The table below gives the minimum optical phonon frequency, formation energy, elastic constant C12 and elastic constant C11 of 11 crystals that contain ruthenium, all calculated with PET-OMat-S in UPET.

```
crystal	structure	min. optical phonon at Γ (cm⁻¹)	formation energy (eV/atom)	C12 (GPa)	C11 (GPa)
Cu2Ru	antifluorite	164.69	0.9056	125.95	112.92
CuRu7	P4/mmm	-210.56	0.5030	91.35	423.75
RhRu3N	Pm-3m	-166.28	0.2494	158.16	508.98
NiRu	P4/mmm	180.32	0.1704	186.28	356.22
NbRuCN	R3m	157.35	-0.2151	211.89	496.15
FeRuSi4	R-3m	117.13	-0.2773	139.74	204.35
Sc2Co3Ru3C2	P-4m2	107.54	-0.2909	116.58	397.92
CoRu3Si8	Pm-3m	-75.96	-0.3158	132.61	194.52
NiPd2RuSi2	P3m1	87.05	-0.4062	282.87	210.91
Al3CuRu2	P4/mmm	114.06	-0.5713	121.45	267.32
Al4CoNiRu2	R-3m	139.69	-0.6736	114.28	334.29
```

No crystal in the table exceeds the formation energy of Cu2Ru, which is 0.9056 eV/atom, and none falls below that of Al4CoNiRu2, which is -0.6736 eV/atom. Across the table, the elastic constant C11 does not follow the formation energy in any evident way. Averaged over the 3 crystals that contain copper, the formation energy is 0.2791 eV/atom. The remaining crystals average -0.2199 eV/atom. The phonon frequencies are tabulated with imaginary values shown as negative. A structure with a negative entry is not stable in this form. These calculations say nothing about whether each crystal can be prepared, and some of them exist only on paper.